## Computed volumes per atom for crystals that contain magnesium

The table lists the volumes per atom of 11 crystals that contain magnesium, calculated with r2SCAN+rVV10 in the unnamed code. The mean atomic mass column followed directly from each formula and was not calculated.

```
crystal          structure  mean atomic mass (u)  volume per atom (Å³)
Mg3PbO4                 Pm                 43.01                  13.7
MgPb2Se3              Cmmm                112.60                  31.8
MgI2             CdI2 type                 92.70                  34.2
MgSe           zinc blende                 51.64                  26.0
MgHg2O3               Cmmm                 78.91                  15.7
MgO2                  Pa-3                 18.77                   9.3
MgB              CsCl type                 17.56                  12.0
MgSe2                 Pa-3                 60.75                  22.3
MgSiS3    cubic perovskite                 29.71                  18.5
Mg2CdS3               Immm                 42.87                  18.4
MgO              rock salt                 20.15                   9.2
```

Of all entries, MgI2 gave the largest volume per atom (34.2 Å³) and MgO the smallest (9.2 Å³). Where the volume per atom was larger, the mean atomic mass was usually higher too. MgSe and MgHg2O3 went against this tendency. MgSe had the larger volume per atom (26.0 Å³ against 15.7 Å³), yet its mean atomic mass (51.64 u) was lower than that of MgHg2O3 (78.91 u). Averaged over the 4 crystals that contain oxygen, the volume per atom was 12.0 Å³, against 23.3 Å³ for the rest.